## Net spin moment per atom, electron affinity and ionisation energy for a set of single layers

For this exercise we computed the net spin moment per atom, electron affinity and ionisation energy of 6 single layers with PBE, using Quantum ESPRESSO 7.5, and collected the results in the following table.

<table>
<tr><th>crystal</th><th>net moment per atom (μB)</th><th>electron affinity (eV)</th><th>ionisation energy (eV)</th></tr>
<tr><td>MnCu2Br6</td><td>0.33</td><td>5.9</td><td>6.022</td></tr>
<tr><td>CrSBr</td><td>1.00</td><td>5.4</td><td>5.867</td></tr>
<tr><td>CrPS4</td><td>0.50</td><td>4.9</td><td>5.773</td></tr>
<tr><td>CrSiS3</td><td>0.60</td><td>4.9</td><td>5.872</td></tr>
<tr><td>CrBrO</td><td>1.00</td><td>4.8</td><td>5.330</td></tr>
<tr><td>MnCl2</td><td>1.67</td><td>4.5</td><td>6.363</td></tr>
</table>

Of all the crystals here, MnCl2 has the largest net spin moment per atom (1.67 μB), while MnCu2Br6 has the smallest (0.33 μB). As a rule, though not without exceptions, the crystals whose electron affinity is larger are those whose net spin moment per atom is smaller. Contrary to this tendency, CrSBr has a larger electron affinity than CrPS4 (5.4 eV against 4.9 eV), while its net spin moment per atom is larger (1.00 μB against 0.50 μB).